## Calculated densities of states near the Fermi level of crystals that contain titanium

Please find below the densities of states near the Fermi level of 10 crystals that contain titanium, which I calculated with PBEsol+U in VASP. The calculations used crystal structures that had previously been relaxed with PBE. The mean atomic mass in the table is not a result of the calculations. It follows directly from the formula.

| crystal | structure | mean atomic mass (u) | DOS within 0.2 eV of the Fermi level (states/eV per atom) |
|---|---|---|---|
| TiO | C2/m | 32 | 0.30 |
| LaTi2BiO6 | R32 | 54 | 0.38 |
| YTiO3 | P6_3/mmc | 37 | 0.25 |
| Ti2O | CdI2 type | 37 | 0.37 |
| TiWO4 | I-4m2 | 49 | 0.33 |
| YTiO3 | cubic perovskite | 37 | 0.39 |
| Ti4AlInO2 | P-6m2 | 46 | 0.65 |
| TiV3O6 | R3m | 30 | 0.39 |
| TiRuPb2O6 | Pmm2 | 66 | 0.38 |
| TiVO4 | I-4m2 | 27 | 0.51 |

As far as this table shows, the mean atomic mass gives no clear indication of the density of states near the Fermi level. The density of states near the Fermi level ranges from 0.25 states/eV per atom for YTiO3 (P6_3/mmc) to 0.65 states/eV per atom for Ti4AlInO2. Calculations of this kind do not show whether all of these crystals can actually be made, and some of them exist only on paper.